The density of states near the Fermi level and maximum atomic spin moment given here for 14 films with (110) faces that contain nickel were obtained by calculation, using PBE as implemented in SIESTA 5.4.2. The crystal structures had been relaxed with PBEsol before these calculations were made.

| crystal | crystal structure | film | DOS within 0.2 eV of the Fermi level (states/eV per atom) | max. spin moment of an atom (μB) |
|---|---|---|---|---|
| CoNiSi2(110) | Pmm2 | 4.3 Å | 0.74 | 0.00 |
| NiCuO4(110) | Imma | 6.0 Å | 0.51 | 0.29 |
| CoNiCu(110) | I4mm | 3.5 Å | 1.05 | 1.86 |
| Fe2CoNi(110) | P4/mmm | 8.1 Å | 0.73 | 2.97 |
| CoNiPd(110) | I4mm | 9.2 Å | 1.22 | 1.99 |
| CoNiPdPt(110) | P4mm | 5.6 Å | 1.47 | 2.11 |
| Mn2ZnNi(110) | P4/mmm | 8.2 Å | 0.60 | 3.78 |
| MnNi(110) | CsCl type | 6.1 Å | 0.74 | 3.75 |
| Fe2CoNi2(110) | I4/mmm | 7.0 Å | 1.13 | 2.99 |
| TiNi2W(110) | P4/mmm | 7.5 Å | 1.17 | 0.00 |
| MnCoNiPt(110) | Pmm2 | 8.5 Å | 1.03 | 3.79 |
| Ni3Pd(110) | – | 8 Å, Pd at the surface | 1.70 | 0.76 |
| Ni(110) | fcc | 3.7 Å | 1.80 | 0.82 |
| NiAg(110) | CsCl type | 8.5 Å | 1.40 | 0.48 |

Comparing the maximum atomic spin moment with the density of states near the Fermi level across the table, no clear pattern appears. The 3 crystals that contain palladium have a mean density of states near the Fermi level of 1.46 states/eV per atom, and the others one of 0.99 states/eV per atom.